### Table of density and volume per atom for crystals of space group I4/mmm that contain palladium

We look at 9 crystals of space group I4/mmm that contain palladium in this table. The density and volume per atom were calculated with PBEsol, using GPAW. The column for mean atomic mass needs no calculation. The formula gives it directly.

| crystal | density (g/cm³) | volume per atom (Å³) | mean atomic mass (u) |
|---|---|---|---|
| PdIr2 | 19.1 | 14.2 | 163.6 |
| TiPd2 | 9.7 | 14.9 | 86.9 |
| TlPd3 | 13.5 | 16.1 | 130.9 |
| LuPd2Si2 | 9.1 | 16.3 | 88.8 |
| BaPd2P2 | 7.4 | 18.5 | 82.4 |
| Hf2Pd | 13.6 | 18.9 | 154.5 |
| SrPd2As2 | 7.7 | 19.5 | 90.1 |
| Cs2PdF4 | 5.4 | 19.8 | 64.0 |
| Cs2PdI6 | 5.3 | 39.2 | 126.0 |

Of all crystals here, Cs2PdI6 has the largest volume per atom: 39.2 Å³. PdIr2 has the smallest volume per atom: 14.2 Å³. The density and the volume per atom mostly move in opposite directions here. Where the density is higher, the volume per atom is usually smaller. Take Hf2Pd and TiPd2. The density of Hf2Pd is higher, 13.6 g/cm³ against 9.7 g/cm³. But its volume per atom is larger, 18.9 Å³ against 14.9 Å³. The atoms of Hf2Pd are heavier on average than those of TiPd2: 154.5 u against 86.9 u. That is enough to make Hf2Pd the denser crystal, even with its larger volume per atom. Density is just mean atomic mass divided by volume per atom. A similar density does not mean a similar volume per atom. Cs2PdF4 and Cs2PdI6 show this: 5.4 g/cm³ and 5.3 g/cm³ for the density, but 19.8 Å³ and 39.2 Å³ for the volume per atom.